**The change in volume per atom and distance to the site's neighbours of point defects in crystals that contain molybdenum**

I ran PBE+D3(BJ) calculations in VASP for 9 point defects in crystals that contain molybdenum, and the table collects the resulting change in volume per atom and distance to the site's neighbours.

\begin{tabular}{lrrrr}
\hline
crystal & crystal structure & defect & change in volume (\%) & mean distance to neighbours (Å) \\
\hline
TaMoS4 & P-6m2 & 25\% Cl, −1\% biaxial strain in the (0001) plane & 1.9 & 2.5155 \\
TaW2MoSe8 & Pmm2 & Cl-doped, cell of 24 atoms & -1.9 & 2.4768 \\
WMoTe4 & P-6m2 & Nb-doped, cell of 24 atoms & -0.5 & 2.7511 \\
W2Mo2Te5Se3 & Cm & 20\% Sb & -1.9 & 2.7789 \\
WMo3Se4S4 & P3m1 & 25\% As & 0.3 & 2.5734 \\
VMoTeS3 & P3m1 & In-doped, cell of 24 atoms & 2.4 & 2.4786 \\
NbMoSe2S2 & P3m1 & W-doped, cell of 24 atoms & 0.1 & 2.4790 \\
NbMoS4 & P-6m2 & N-doped, cell of 24 atoms & -0.8 & 2.0114 \\
Mo2TeSe2S & P3m1 & Sb-doped, +1.6\% biaxial strain in the (0001) plane, cell of 24 atoms & -0.3 & 2.7824 \\
\hline
\end{tabular}

Nearly equal distances to the site's neighbours need not mean similar changes in volume per atom. In-doped VMoTeS3 has 2.4786 Å and 2.4 %, W-doped NbMoSe2S2 has 2.4790 Å and 0.1 %. I looked for a link between the distance to the site's neighbours and the change in volume per atom in these crystals and did not find a clear one. Splitting the table in two, I get a mean change in volume per atom of 0.6 % for the 6 crystals that contain sulfur and of -1.4 % for the rest.